# Crystals that contain selenium compared by mean nearest-neighbour distance, formation energy, density and density of states near the Fermi level

VASP 6.6.1 calculations at the PBE+D3(BJ) level gave the mean nearest-neighbour distance, formation energy, density and density of states near the Fermi level of 9 crystals that contain selenium shown in the table.

| crystal | structure | mean nearest-neighbour distance (Å) | formation energy (eV/atom) | density (g/cm³) | DOS within 0.2 eV of the Fermi level (states/eV per atom) |
|---|---|---|---|---|---|
| WSnSe4 | P-6m2 | 2.643 | −0.22 | 7.7 | 0.29 |
| NbSnTe2Se2 | P2/m | 2.686 | −0.39 | 6.5 | 0.42 |
| In4Te4SeS | C2/m | 2.879 | −0.30 | 6.5 | 0.34 |
| VSnSe4 | P3m1 | 2.611 | −0.43 | 5.9 | 0.43 |
| YAsTe2Se2 | P-6m2 | 2.870 | −0.55 | 5.9 | 0.62 |
| CuSe | zinc blende | 2.350 | −0.05 | 5.9 | 0.80 |
| ZrSn2Se6 | C2/m | 2.705 | −0.65 | 5.8 | 0.14 |
| Zr2TiSe5S | Cm | 2.572 | −1.30 | 5.3 | 0.14 |
| TiPSe3 | R-3 | 2.329 | −0.54 | 5.0 | 0.46 |

WSnSe4 has the highest density (7.7 g/cm³) and TiPSe3 the lowest (5.0 g/cm³). The density and the formation energy tend to increase together: crystals with a higher density mostly have a higher formation energy. This does not hold for NbSnTe2Se2 and CuSe: NbSnTe2Se2 has the higher density of the two, 6.5 g/cm³ compared with 5.9 g/cm³, while its formation energy of −0.39 eV/atom is lower than the −0.05 eV/atom of CuSe. The mean density is 6.5 g/cm³ for the 4 crystals that contain tin and 5.7 g/cm³ for all other crystals in the table.